**Oxygen interstitials: calculated defect formation energy and gap between filled and empty levels**

The table below lists the defect formation energy and gap between filled and empty levels of 10 oxygen interstitials, calculated with PBEsol in Quantum ESPRESSO.

<table>
<tr><th>crystal</th><th>crystal structure</th><th>defect</th><th>defect formation energy (eV)</th><th>gap between filled and empty levels (eV)</th></tr>
<tr><td>Al3In2Sb3P2</td><td>R3m</td><td>O interstitial, cell of 31 atoms</td><td>-3.0</td><td>0.000</td></tr>
<tr><td>MgHg2Te3</td><td>P3m1</td><td>O interstitial, cell of 25 atoms</td><td>-1.3</td><td>0.000</td></tr>
<tr><td>GaP</td><td>zinc blende</td><td>O interstitial, cell of 33 atoms</td><td>-1.2</td><td>1.284</td></tr>
<tr><td>SnC</td><td>wurtzite</td><td>O interstitial, cell of 37 atoms</td><td>0.1</td><td>0.953</td></tr>
<tr><td>Sc4InN5</td><td>C2/m</td><td>O interstitial, cell of 31 atoms</td><td>0.8</td><td>1.043</td></tr>
<tr><td>CsAuCl3</td><td>I4/mmm</td><td>O interstitial, cell of 31 atoms</td><td>1.0</td><td>0.321</td></tr>
<tr><td>MgZn5O6</td><td>P3m1</td><td>O interstitial, cell of 37 atoms</td><td>1.6</td><td>0.771</td></tr>
<tr><td>Al2GaInO6</td><td>R3</td><td>O interstitial, cell of 41 atoms</td><td>2.5</td><td>2.856</td></tr>
<tr><td>K2GeF6</td><td>P-3m1</td><td>O interstitial, cell of 28 atoms</td><td>2.6</td><td>3.624</td></tr>
<tr><td>ZnF2</td><td>P4_2/mnm</td><td>O interstitial, cell of 25 atoms</td><td>2.8</td><td>3.180</td></tr>
</table>

The data suggest that the gap between filled and empty levels is generally larger in crystals whose defect formation energy is higher. One departure from the trend involves the O interstitial in CsAuCl3 and the O interstitial in GaP: the O interstitial in CsAuCl3 has the higher defect formation energy of the two (1.0 eV versus -1.2 eV) but the smaller gap between filled and empty levels (0.321 eV versus 1.284 eV). The trend is also broken by the O interstitial in MgZn5O6 relative to the O interstitial in Sc4InN5: despite a higher defect formation energy (1.6 eV versus 0.8 eV), the O interstitial in MgZn5O6 shows a gap between filled and empty levels of 0.771 eV, which is smaller than the 1.043 eV of the O interstitial in Sc4InN5. The energies of the neutral defects studied here correspond to the exchange of atoms with the pure elements.